# Results for point defects in crystals that contain tin: change in volume per atom, substitution energy and maximum gap near the Fermi level

Each row of the table is one of 9 point defects in crystals that contain tin. The columns give the change in volume per atom, substitution energy and maximum gap near the Fermi level. All entries were obtained with r2SCAN+rVV10 in the unnamed code.

```
crystal,crystal structure,defect,change in volume (%),substitution energy (eV),max. gap near the Fermi level (eV)
Ge2Sn4Te3Se3,Pm,"Au-doped, cell of 24 atoms",-2.070,0.4,0.3
Cu2ZnSnS4,I-42m,"Se-doped, cell of 32 atoms",2.263,3.7,0.4
Si9Sn,R3m,"As-doped, cell of 40 atoms",-1.534,-0.2,0.4
Zr2AuIrSn2,R3m,"Fe-doped, cell of 24 atoms",-0.808,2.3,0.6
SnPb5Te4S2,Pm,"Na-doped, cell of 24 atoms",-1.546,-0.7,0.6
Pt2Sn3S10,C2/m,"As-doped, cell of 45 atoms",-0.642,2.2,0.9
MnSnO3,R-3,"Cr-doped, cell of 40 atoms",-2.367,-0.9,1.1
SnS2,P6_3mc,"Te-doped, cell of 54 atoms",0.446,1.9,1.1
Ca2SnO4,Pbam,"Ge-doped, cell of 56 atoms",-1.198,0.5,3.5
```

The substitution energy and the maximum gap near the Fermi level show no clear relation in this table. Defect charge: neutral. Reference for exchanged atoms: the pure elements.